### Volume per atom, formation energy and density of crystals of space group Amm2

VASP 6.6.1 was used to calculate the volume per atom, formation energy and density of 11 crystals of space group Amm2 with r2SCAN, and the results were entered in the table.

\begin{tabular}{lrrr}
\hline
crystal & volume per atom (Å³) & formation energy (eV/atom) & density (g/cm³) \\
\hline
TaVFe2O8 & 12.411 & -2.2376 & 5.3 \\
HfTiGe2O6 & 13.034 & -2.4889 & 6.0 \\
HfTiPb2O6 & 13.334 & -2.7316 & 9.2 \\
HfTiSn2O6 & 13.439 & -2.6257 & 6.9 \\
BaSn2PbO6 & 13.967 & -2.0466 & 8.1 \\
Ba2Zr4SnPbO12 & 14.717 & -3.1804 & 6.5 \\
YNbCoAu & 18.787 & -0.1435 & 9.7 \\
In12FeOs3 & 22.323 & -0.0225 & 9.3 \\
Y2Mg3Cd5 & 24.226 & -0.1210 & 5.6 \\
Ge7Pb & 25.077 & 0.1231 & 5.9 \\
In4SbP3 & 27.984 & -0.2884 & 5.0 \\
\hline
\end{tabular}

The table showed a tendency for crystals of larger volume per atom to have a higher formation energy. Compared with TaVFe2O8, Ba2Zr4SnPbO12 had a larger volume per atom, 14.717 Å³ against 12.411 Å³, but a lower formation energy, -3.1804 eV/atom against -2.2376 eV/atom, contrary to the tendency. Down the group, the volume per atom did not change in one direction throughout: HfTiGe2O6 13.034 Å³, HfTiSn2O6 13.439 Å³, HfTiPb2O6 13.334 Å³.